**Point defects in crystals that contain zirconium: density of states near the Fermi level, maximum shift of a host atom and outward shift of the neighbours**

For 10 point defects in crystals that contain zirconium, the table reports the density of states near the Fermi level, maximum shift of a host atom and outward shift of the neighbours, computed at the PBE level in VASP 6.6.1.

| crystal | crystal structure | defect | DOS within 0.4 eV of the Fermi level (states/eV per atom) | max. shift of a host atom (Å) | mean outward shift of neighbours (Å) |
|---|---|---|---|---|---|
| ZrTi2H3 | Ama2 | Ti vacancy (site 1 of 2), cell of 23 atoms | 0.662 | 0.21 | −0.1 |
| ZrSnTe | P4/nmm | Sn vacancy, cell of 23 atoms | 0.389 | 0.20 | −0.1 |
| ZrW2 | cubic Laves | W vacancy, cell of 23 atoms | 0.763 | 0.07 | −0.1 |
| ZrTiN2 | P4/mmm | Ti-on-Zr antisite, cell of 32 atoms | 0.430 | 0.05 | 0.0 |
| Zr6Ga2Pt | P-62m | Pt-on-Ga antisite, cell of 27 atoms | 1.105 | 0.14 | 0.0 |
| ZrAlB4 | Pmmm | Al-on-Zr antisite, cell of 24 atoms | 0.189 | 0.06 | 0.0 |
| ZrN | I4/mmm | Zr vacancy, −3% biaxial strain in the (001) plane, cell of 31 atoms | 0.311 | 0.09 | 0.0 |
| ZrHfTi2N4 | I-4m2 | N vacancy (next to 1 Hf, 3 Ti and 2 Zr), cell of 31 atoms | 0.422 | 0.10 | 0.1 |
| ZrTa2C3 | Immm | C vacancy (site 2 of 2), cell of 29 atoms | 0.298 | 0.12 | 0.1 |
| ZrHf5N6 | P-6m2 | Hf vacancy (site 3 of 3), cell of 47 atoms | 0.250 | 0.10 | 0.1 |

The maximum shift of a host atom ranges from 0.05 Å for the Ti-on-Zr antisite in ZrTiN2 to 0.21 Å for the Ti vacancy in ZrTi2H3. These data do not suggest a clear dependence of the density of states near the Fermi level on the maximum shift of a host atom. For the 4 crystals that contain nitrogen, the maximum shift of a host atom averages 0.09 Å. The other crystals average 0.13 Å.